Calculated effective electron mass and volume per atom of crystals that contain lutetium

This table covers 10 crystals that contain lutetium. For each it gives effective electron mass and volume per atom, as calculated with PBEsol using the unnamed code.

```
crystal            electron mass (mₑ)  volume per atom (Å³)
Lu3GaO6 (R3)                      0.4                 12.39
Lu2Cl3F3 (P-6m2)                  1.0                 15.99
Lu3Ga4InO12 (R3)                  0.3                 11.78
LuYAl2O6 (Pmma)                   0.8                  9.99
LuScAs2O8 (I-4m2)                 0.5                 12.04
Lu3InN4 (C2/m)                    0.3                 12.97
La2LuScO6 (Pm)                    0.6                 16.00
LuScAl2O6 (P-3m1)                 0.4                 10.78
LuAl2GaO6 (Cm)                    0.4                 10.83
LuGaO3 (R-3)                      0.3                 11.48
```

No clear link between effective electron mass and volume per atom appears in these data. Averaged over the 4 crystals that contain gallium, the effective electron mass is 0.3 mₑ. For the others it is 0.6 mₑ.